The table below lists the ionisation energy and electron affinity of 9 sheets that contain selenium, all calculated with PBEsol in PySCF. The geometries were taken from an earlier relaxation performed with r2SCAN.

| crystal | ionisation energy (eV) | electron affinity (eV) |
|---|---|---|
| Hf4Te3SeS4 | 5.09 | 4.93 |
| Sb2AsPSe8 | 5.16 | 4.65 |
| BiSbTe2Se | 5.28 | 4.61 |
| Pd2Pt2TeSe4S3 | 5.40 | 4.10 |
| Pt2SnSe6 | 5.43 | 4.37 |
| Hf2TeSeS2 | 5.47 | 5.01 |
| Zr2Se3S | 5.94 | 5.40 |
| HfSeS | 6.01 | 5.13 |
| Hf2SnSe3S3 | 6.33 | 5.84 |

The electron affinities range from 4.10 eV for Pd2Pt2TeSe4S3 to 5.84 eV for Hf2SnSe3S3. Taken as a whole, the entries with a larger electron affinity also show a higher ionisation energy in most cases. A case that does not fit is the comparison of Hf4Te3SeS4 (electron affinity 4.93 eV, ionisation energy 5.09 eV) with Pd2Pt2TeSe4S3 (electron affinity 4.10 eV, ionisation energy 5.40 eV), where the larger electron affinity is accompanied by a lower ionisation energy. Splitting the table by whether the crystals contain hafnium gives mean electron affinities of 5.23 eV for those 4 and 4.63 eV for the rest.